Crystals that contain oxygen compared by median optical transition energy and refractive index at 589 nm

For 12 crystals that contain oxygen, median optical transition energy and refractive index at 589 nm were computed using r2SCAN (shifted to the G0W0@HSE06 gap) in VASP 6.6.1, and the results are collected below. The column for mean atomic mass is taken from the formula of each crystal.

| crystal | structure | median optical transition energy (eV) | mean atomic mass (u) | refractive index at 589 nm |
|---|---|---|---|---|
| Ba2BiSbO6 | R-3 | 9.27 | 70 | 2.132 |
| SiGeO4 | I-4 | 16.29 | 27 | 1.452 |
| GeSnO4 | I-4 | 13.11 | 43 | 1.547 |
| Ba2TaBiO6 | C2/m | 8.37 | 76 | 2.218 |
| YAlO3 | cubic perovskite | 11.45 | 33 | 1.940 |
| HfSnPb2O6 | P4/mmm | 7.55 | 81 | 2.358 |
| LaYAl2O6 | P4/mmm | 11.23 | 38 | 1.980 |
| PbTiO3 | P4mm | 8.06 | 61 | 2.381 |
| LaAlO3 | cubic perovskite | 11.08 | 43 | 2.014 |
| TiGeO4 | I-4 | 12.25 | 31 | 1.512 |
| Ti2SnPbO6 | I4mm | 7.83 | 52 | 2.395 |
| LaSeO | Cmce | 7.44 | 78 | 2.536 |

Between SiGeO4 (1.452) and LaSeO (2.536) lies the whole spread of refractive index at 589 nm in this table. The median optical transition energy mostly runs against the refractive index at 589 nm here, with some exceptions.

Not every pair fits. GeSnO4 has 1.547 for the refractive index at 589 nm and TiGeO4 has 1.512, but the median optical transition energy of GeSnO4 (13.11 eV) is higher than that of TiGeO4 (12.25 eV). Averaged over the 3 crystals that contain germanium, the refractive index at 589 nm is 1.504, against 2.217 for the rest.